# Transverse speed of sound, density and elastic constant C33 of crystals of space group I4/mmm

The following table gathers 12 crystals of space group I4/mmm. For each of them, the transverse speed of sound, density and elastic constant C33 were obtained by calculation with EAM in LAMMPS 22 Jul 2025.

<table>
<tr><th>crystal</th><th>transverse speed of sound (km/s)</th><th>density (g/cm³)</th><th>C33 (GPa)</th></tr>
<tr><td>Al3Ag</td><td>2.4</td><td>4.689</td><td>122</td></tr>
<tr><td>AlCu8</td><td>2.5</td><td>8.253</td><td>175</td></tr>
<tr><td>FeCo4</td><td>2.5</td><td>8.618</td><td>185</td></tr>
<tr><td>FeCo4Ni4</td><td>2.8</td><td>8.769</td><td>216</td></tr>
<tr><td>Ni3Cu4</td><td>2.6</td><td>8.838</td><td>197</td></tr>
<tr><td>Cu8Pt</td><td>2.3</td><td>11.119</td><td>168</td></tr>
<tr><td>CoPd8</td><td>2.2</td><td>11.680</td><td>244</td></tr>
<tr><td>Ni2PdPt</td><td>2.0</td><td>13.624</td><td>230</td></tr>
<tr><td>W4Mo3</td><td>3.0</td><td>15.271</td><td>488</td></tr>
<tr><td>Cu3Au5</td><td>1.6</td><td>16.673</td><td>259</td></tr>
<tr><td>Pd3Pt5</td><td>1.9</td><td>18.133</td><td>336</td></tr>
<tr><td>Au8Pt</td><td>1.2</td><td>19.491</td><td>191</td></tr>
</table>

The density tends to follow the elastic constant C33. Crystals whose elastic constant C33 is higher mostly show a higher density, though not in every case. One departure from the rule is found in CoPd8, whose elastic constant C33 of 244 GPa is higher than the 191 GPa of Au8Pt, while its density of 11.680 g/cm³ is lower than the 19.491 g/cm³ of Au8Pt. The elastic constant C33 spans a range from 122 GPa for Al3Ag up to 488 GPa for W4Mo3.